**Results for films that contain arsenic: mean nearest-neighbour distance and surface energy**

This table gives the mean nearest-neighbour distance and surface energy of 14 films that contain arsenic. The values are results of calculations with PET-MAD-S 1.6 in UPET.

```
crystal	crystal structure	film	mean nearest-neighbour distance (Å)	surface energy (J/m²)
KSr2AsI2(11-20)	P-6m2	9.0 Å	3.18	0.42
K2HgAs(10-10)	P6_3/mmc	13.5 Å	3.08	0.12
Ba2CdAs2(100)	Cmc2_1	4.6 Å	2.83	0.60
In5As4P(11-20)	R3m	8.6 Å	2.59	0.59
In5SbAs3P(11-20)	R3m	4.3 Å	2.59	0.47
In5As2P3(010)	Cm	8.6 Å	2.55	0.65
Ga2In3As2P3(010)	Imm2	6.1 Å	2.48	0.74
Ga5InAs6(010)	Cm	6.1 Å	2.46	0.69
Al2In3As2P3(11-20)	R3m	6.1 Å	2.44	0.74
Ga2InAsP2(010)	Imm2	6.0 Å	2.42	0.79
Al5As4P(11-20)	R3m	8.0 Å	2.40	0.85
In2AsN(11-20)	P3m1	5.8 Å	2.23	0.50
AlGa2As2N(100)	I-4m2	7.5 Å	2.18	0.63
CdAs2O6(11-20)	P-31m	9.8 Å	1.82	1.19
```

Of all entries, CdAs2O6(11-20) has the highest surface energy (1.19 J/m²). At the other end stands K2HgAs(10-10), with 0.12 J/m². An inverse trend is visible. Crystals with a higher surface energy mostly show a smaller mean nearest-neighbour distance. Ga2In3As2P3(010) is an exception. Its surface energy is higher than that of In2AsN(11-20) (0.74 J/m² against 0.50 J/m²). Yet its mean nearest-neighbour distance, 2.48 Å, is larger than that of In2AsN(11-20), 2.23 Å. Another exception appears when Al2In3As2P3(11-20) is compared with AlGa2As2N(100). Al2In3As2P3(11-20) has a higher surface energy (0.74 J/m² against 0.63 J/m²). Its mean nearest-neighbour distance is still larger (2.44 Å against 2.18 Å).